Calculated energy above the bulk, minimum direct gap and mean nearest-neighbour distance of sheets that contain tellurium

Calculated with PBE+D3(BJ) in the unnamed plane-wave code, the energy above the bulk, minimum direct gap and mean nearest-neighbour distance of 11 sheets that contain tellurium are set out below.

\begin{tabular}{lrrrr}
\hline
crystal & form & energy above the bulk (J/m²) & minimum direct gap (eV) & mean nearest-neighbour distance (Å) \\
\hline
BiSb3Te3Se3 & 2 layers & 0.5 & 0.4 & 2.93 \\
Bi4Sb2Te9 & 2 layers & 0.4 & 0.5 & 3.06 \\
In2TeSe & 2 layers & 0.3 & 0.9 & 2.75 \\
In6TeSe2S3 & 2 layers & 0.3 & 1.1 & 2.62 \\
PtTeSe & single layer & 0.8 & 1.3 & 2.60 \\
Bi2TeSe2 & single layer & 0.4 & 1.3 & 2.94 \\
In3TeSeS & single layer & 0.3 & 1.5 & 2.64 \\
Mo3TeSeS4 & single layer & 0.5 & 1.6 & 2.45 \\
W2TeS3 & single layer & 0.6 & 1.6 & 2.46 \\
Al2GaInTeSe3 & single layer & 0.3 & 1.8 & 2.50 \\
AlGaTe2 & single layer & 0.3 & 2.2 & 2.58 \\
\hline
\end{tabular}

Of the crystals listed, Bi4Sb2Te9 has the largest mean nearest-neighbour distance (3.06 Å) and Mo3TeSeS4 the smallest mean nearest-neighbour distance (2.45 Å). Where the minimum direct gap is larger, the mean nearest-neighbour distance is generally smaller. Compare AlGaTe2 with Mo3TeSeS4: the minimum direct gap is 2.2 eV for AlGaTe2 and 1.6 eV for Mo3TeSeS4, so larger for AlGaTe2, whereas the mean nearest-neighbour distance of AlGaTe2, 2.58 Å, is larger than that of Mo3TeSeS4, 2.45 Å.